# Computed distance to the site's neighbours, substitution energy and change in volume per atom for point defects in crystals that contain arsenic

This memo covers 16 point defects in crystals that contain arsenic. Their distance to the site's neighbours, substitution energy and change in volume per atom come from PBEsol calculations run in VASP and are given in the table that follows.

```
crystal,crystal structure,defect,mean distance to neighbours (Å),substitution energy (eV),change in volume (%)
NbAs,I4_1md,"W-doped, cell of 36 atoms",2.58,1.47,-0.48
AlNi4As3,P-6m2,"Sn-doped, cell of 32 atoms",2.51,0.46,1.44
Ga2AsP,R3m,"C-doped, cell of 32 atoms",2.03,2.38,-3.85
Y4As2S3,P-6m2,"La-doped, cell of 27 atoms",2.74,0.01,1.29
Ca6As2Br3Cl3,P-4m2,"I-doped, cell of 28 atoms",3.05,1.04,1.85
In3AsP2,Pmm2,"Ge-doped, cell of 24 atoms",2.60,1.22,0.12
Al4BSbAs4,Cm,"Pb-doped, cell of 30 atoms",2.78,1.70,1.95
In2AsP,R3m,"Zn-doped, cell of 28 atoms",2.42,0.51,-1.99
Ga3In2As5,R3m,"Cd-doped, cell of 30 atoms",2.58,0.68,-0.73
Al3GaBiAs3,R3m,"Sn-doped, cell of 32 atoms",2.67,1.07,1.76
GaIn2As3,I-4m2,"S-doped, cell of 30 atoms",2.57,-0.01,0.29
SrAl2InAs,P3m1,"Pb-doped, cell of 30 atoms",2.86,0.92,1.75
Ga6Sb5As,Pmm2,"In-doped, cell of 24 atoms",2.78,0.21,1.71
AlIn2As3,I-4m2,"Si-doped, cell of 30 atoms",2.50,1.73,0.03
GaIn3As4,Amm2,"Ge-doped, cell of 32 atoms",2.60,1.12,0.03
GaAlAs2,P3m1,"Mg-doped, cell of 32 atoms",2.54,0.73,0.85
```

Sorting by distance to the site's neighbours and by change in volume per atom gives broadly similar orders, since crystals with a larger distance to the site's neighbours tend to have a larger change in volume per atom. When Ge-doped GaIn3As4 and Sn-doped AlNi4As3 are compared, the tendency is reversed: Ge-doped GaIn3As4 has the larger distance to the site's neighbours, 2.60 Å against 2.51 Å, yet its change in volume per atom is smaller, 0.03 % against 1.44 %. The 3 crystals that contain phosphorus have a mean distance to the site's neighbours of 2.35 Å. The others average 2.67 Å.